## Calculated lattice parameter c and minimum direct gap for crystals of space group P4/mmm that contain fluorine

This page collects 8 crystals of space group P4/mmm that contain fluorine together with their lattice parameter c and minimum direct gap, which we calculated with rev-vdW-DF2 using VASP.

```json
[
  {"crystal": "K2CdI2F2", "c (Å)": 9.738, "minimum direct gap (eV)": 2.5},
  {"crystal": "K2CdBr2F2", "c (Å)": 9.199, "minimum direct gap (eV)": 3.2},
  {"crystal": "K2CdCl2F2", "c (Å)": 8.908, "minimum direct gap (eV)": 3.9},
  {"crystal": "Rb2CdCl2F2", "c (Å)": 8.865, "minimum direct gap (eV)": 3.7},
  {"crystal": "Cs2CdCl2F2", "c (Å)": 8.695, "minimum direct gap (eV)": 3.7},
  {"crystal": "ZnSiF6", "c (Å)": 8.367, "minimum direct gap (eV)": 2.9},
  {"crystal": "Li2MgCdF6", "c (Å)": 8.340, "minimum direct gap (eV)": 4.9},
  {"crystal": "Li2MgZnF6", "c (Å)": 7.900, "minimum direct gap (eV)": 5.6}
]
```

Li2MgZnF6 shows the largest minimum direct gap in this set, 5.6 eV, and K2CdI2F2 the smallest, 2.5 eV. Sorting the table by minimum direct gap shows the lattice parameter c mostly falling, so crystals with a larger minimum direct gap usually have a smaller lattice parameter c. K2CdCl2F2 and ZnSiF6 break the pattern: K2CdCl2F2 has the larger minimum direct gap of the two (3.9 eV versus 2.9 eV), and still its lattice parameter c (8.908 Å) is larger than that of ZnSiF6 (8.367 Å). Averaged over the 3 crystals that contain potassium, the minimum direct gap is 3.2 eV, compared with 4.2 eV for the rest. A clean trend appears in the series K2CdCl2F2 3.9 eV, K2CdBr2F2 3.2 eV, K2CdI2F2 2.5 eV: as one element is exchanged for the next one down its group, the minimum direct gap goes down at each step.